We ran HSE06 calculations in VASP 6.6.1 for 9 crystals of space group Fm-3m and report their minimum direct gaps in the following table. The crystal structures were relaxed beforehand with PBEsol, a different method from the one used for these values. The column with the mean atomic mass needs no calculation, since the formula fixes it.

| crystal | mean atomic mass (u) | minimum direct gap (eV) |
|---|---|---|
| K2CuBiI6 | 111.2 | 2.009 |
| Cs2CdPbI6 | 134.7 | 2.565 |
| Cs2CdPbBr6 | 106.5 | 3.500 |
| Cs2SnCl6 | 66.4 | 3.978 |
| Ca2RuH6 | 20.8 | 3.987 |
| Cs2CdPbCl6 | 79.8 | 4.343 |
| Rb2YCuCl6 | 53.6 | 4.479 |
| Na6CdCl8 | 35.6 | 5.684 |
| Cs2NaYCl6 | 59.0 | 6.603 |

The largest minimum direct gap belongs to Cs2NaYCl6, at 6.603 eV. The smallest belongs to K2CuBiI6, at 2.009 eV. As a rule, the mean atomic mass tends to be lower where the minimum direct gap is larger.

Compare Cs2NaYCl6 and Ca2RuH6: Cs2NaYCl6 has a larger minimum direct gap, 6.603 eV against 3.987 eV, and still its mean atomic mass of 59.0 u is higher than the 20.8 u of Ca2RuH6. The minimum direct gap barely separates Cs2SnCl6 and Ca2RuH6, at 3.978 eV and 3.987 eV. The mean atomic mass does: 66.4 u against 20.8 u. Keep in mind that a calculation like this cannot tell whether each of these crystals can be made, and some are known only on paper.